Using r2SCAN as implemented in the unnamed plane-wave code, the density of states near the Fermi level and maximum atomic spin moment were computed for 13 crystals that contain titanium. The table summarizes these values. Before these calculations, the structures had been relaxed with PBE.

```json
[
  {"crystal": "TiFe2BiO6", "structure": "R3", "DOS within 0.2 eV of the Fermi level (states/eV per atom)": 0.71, "max. spin moment of an atom (μB)": 3.628},
  {"crystal": "ZrTi3CrN5", "structure": "I4mm", "DOS within 0.2 eV of the Fermi level (states/eV per atom)": 0.37, "max. spin moment of an atom (μB)": 2.346},
  {"crystal": "Ti2NbPbO6", "structure": "P4/mmm", "DOS within 0.2 eV of the Fermi level (states/eV per atom)": 0.32, "max. spin moment of an atom (μB)": 1.692},
  {"crystal": "TiCo4Ge", "structure": "P-6m2", "DOS within 0.2 eV of the Fermi level (states/eV per atom)": 1.20, "max. spin moment of an atom (μB)": 1.475},
  {"crystal": "TiCo", "structure": "CsCl type", "DOS within 0.2 eV of the Fermi level (states/eV per atom)": 0.61, "max. spin moment of an atom (μB)": 1.401},
  {"crystal": "ZrTi3VN5", "structure": "I4mm", "DOS within 0.2 eV of the Fermi level (states/eV per atom)": 0.43, "max. spin moment of an atom (μB)": 1.383},
  {"crystal": "TiAl2CoPt2", "structure": "Amm2", "DOS within 0.2 eV of the Fermi level (states/eV per atom)": 0.51, "max. spin moment of an atom (μB)": 1.249},
  {"crystal": "TiVO4", "structure": "Cmmm", "DOS within 0.2 eV of the Fermi level (states/eV per atom)": 0.44, "max. spin moment of an atom (μB)": 0.845},
  {"crystal": "Zr2TiSe6", "structure": "Immm", "DOS within 0.2 eV of the Fermi level (states/eV per atom)": 0.38, "max. spin moment of an atom (μB)": 0.739},
  {"crystal": "HfTi2PbO6", "structure": "R32", "DOS within 0.2 eV of the Fermi level (states/eV per atom)": 0.31, "max. spin moment of an atom (μB)": 0.600},
  {"crystal": "ZrTi2PbO6", "structure": "P4/mmm", "DOS within 0.2 eV of the Fermi level (states/eV per atom)": 0.54, "max. spin moment of an atom (μB)": 0.455},
  {"crystal": "TiRu2BiO6", "structure": "R3", "DOS within 0.2 eV of the Fermi level (states/eV per atom)": 0.45, "max. spin moment of an atom (μB)": 0.440},
  {"crystal": "Ti2NbO6", "structure": "P-3m1", "DOS within 0.2 eV of the Fermi level (states/eV per atom)": 0.57, "max. spin moment of an atom (μB)": 0.277}
]
```

The largest maximum atomic spin moment in the table belongs to TiFe2BiO6 (3.628 μB), while Ti2NbO6 has the smallest (0.277 μB). For the crystals listed, the maximum atomic spin moment and the density of states near the Fermi level appear to vary independently of each other.